# Calculated Young's modulus, electron–phonon coupling constant and Poisson's ratio of crystals that contain titanium

For 13 crystals that contain titanium, the Young's modulus, electron–phonon coupling constant and Poisson's ratio given in the table were obtained from PBEsol calculations performed with the unnamed code.

| crystal | Young's modulus (GPa) | electron–phonon coupling λ | Poisson's ratio |
|---|---|---|---|
| TiAlCuW (F-43m) | 117.3 | 0.31 | 0.3811 |
| TiNbSiGe (Cmm2) | 175.0 | 0.76 | 0.3062 |
| TiTaMo4 (Cmmm) | 280.9 | 0.24 | 0.3015 |
| TiTa3N2 (P3m1) | 323.3 | 0.48 | 0.2960 |
| TiTaIrMo (F-43m) | 317.0 | 0.17 | 0.2917 |
| TiTaAl2 (I4/mmm) | 188.6 | 0.44 | 0.2821 |
| HfTiN (Pmn2_1) | 279.9 | 0.42 | 0.2713 |
| Ti3MoN4 (P-6m2) | 472.5 | 0.45 | 0.2423 |
| Ti2SiN (P6_3/mmc) | 307.0 | 0.27 | 0.2384 |
| Ti3AlN2 (P6_3/mmc) | 326.8 | 0.43 | 0.2133 |
| HfTi2C3 (Immm) | 442.3 | 0.21 | 0.2128 |
| Ti2VC3 (Immm) | 506.8 | 0.49 | 0.2064 |
| TiNbSi3Ge (C2) | 299.0 | 0.19 | 0.1938 |

The Poisson's ratio tends to decrease as the Young's modulus increases, so that crystals whose Young's modulus is higher mostly show a lower Poisson's ratio. For Ti3MoN4 and TiNbSi3Ge the tendency does not hold. With 472.5 GPa, the Young's modulus of Ti3MoN4 is higher than the 299.0 GPa of TiNbSi3Ge, yet its Poisson's ratio, 0.2423, is higher than 0.1938.

Another case of this kind is TiTa3N2, whose Young's modulus of 323.3 GPa exceeds the 279.9 GPa of HfTiN, yet whose Poisson's ratio of 0.2960 is higher than the corresponding 0.2713. The highest Poisson's ratio in the table is found for TiAlCuW, at 0.3811, and the lowest for TiNbSi3Ge, at 0.1938. Although TiTa3N2 and Ti3AlN2 have nearly the same Young's modulus (323.3 GPa and 326.8 GPa), their Poisson's ratios differ clearly, at 0.2960 and 0.2133.